For 11 crystals that contain aluminium, the table gives volume per atom and density as calculated with SevenNet-l3i5 in SevenNet 0.13.0. The mean atomic mass follows directly from each formula.

```
crystal,structure,volume per atom (Å³),density (g/cm³),mean atomic mass (u)
AlF3,R-3c,11.547,3.0,21.0
Al2Ga,C2/m,17.210,4.0,41.2
Na2AlGaO4,C2/m,10.231,4.2,25.8
AlGa2In2As2P3,Cm,24.012,4.4,63.9
Al2In3Sb3As2,Imm2,31.183,4.9,91.4
AlGa2In2As5,R3m,26.094,4.9,77.1
Al4CoNi2Cu,Pmmm,12.229,5.9,43.5
AlInAg2O4,P1,13.329,6.6,52.7
Al4GaCo5,P4/mmm,11.704,6.7,47.2
Al3NiW,I4mm,13.939,7.7,64.7
AlBiO3,R3m,11.488,8.2,56.8
```

- Al2In3Sb3As2 has the largest volume per atom, 31.183 Å³, and Na2AlGaO4 the smallest, 10.231 Å³.
- In most cases, the crystals with the higher mean atomic mass also have the larger volume per atom.
- Compare AlBiO3 with Al2Ga: mean atomic mass 56.8 u against 41.2 u, volume per atom 11.488 Å³ against 17.210 Å³. The mean atomic mass of AlBiO3 is higher, and still its volume per atom is smaller.
- Similar mean atomic mass does not mean similar volume per atom: AlGa2In2As2P3 and Al3NiW have 63.9 u and 64.7 u, but 24.012 Å³ and 13.939 Å³.

Such calculations leave open whether all of these crystals can be made. Several exist only on paper.